Volume per atom and lattice parameter b of crystals of space group P2_1/c that contain oxygen: calculated values

Calculations with PBE in GPAW gave the volume per atom and lattice parameter b shown below for 11 crystals of space group P2_1/c that contain oxygen.

| crystal | volume per atom (Å³) | b (Å) |
|---|---|---|
| NbVO4 | 10.217 | 4.966 |
| Na2TaSbO6 | 11.918 | 5.551 |
| HfTiO4 | 11.768 | 4.785 |
| SnSiO4 | 10.139 | 4.595 |
| GeSe2O6 | 14.816 | 6.969 |
| GeSnO4 | 11.070 | 4.683 |
| NbInO4 | 11.665 | 5.064 |
| Pb2O3 | 16.199 | 5.741 |
| SiGeO4 | 8.926 | 4.377 |
| HfO2 | 11.831 | 5.218 |
| VO2 | 9.441 | 4.836 |

The lattice parameter b and the volume per atom tend to rise together. Where the lattice parameter b is larger, the volume per atom is mostly larger. Compare NbVO4 and HfTiO4. The lattice parameter b is 4.966 Å for NbVO4 and 4.785 Å for HfTiO4, and the volume per atom is 10.217 Å³ for NbVO4 and 11.768 Å³ for HfTiO4. The crystal with the larger lattice parameter b thus has the smaller volume per atom, against the tendency. Likewise, VO2 and GeSnO4 do not follow the tendency: although the lattice parameter b of VO2 (4.836 Å) is larger than that of GeSnO4 (4.683 Å), the volume per atom of VO2 (9.441 Å³) is smaller than that of GeSnO4 (11.070 Å³). The lattice parameter b is largest for GeSe2O6, at 6.969 Å, and smallest for SiGeO4, at 4.377 Å. As a rule, PBE volumes are slightly larger than measured, so the densities are slightly low.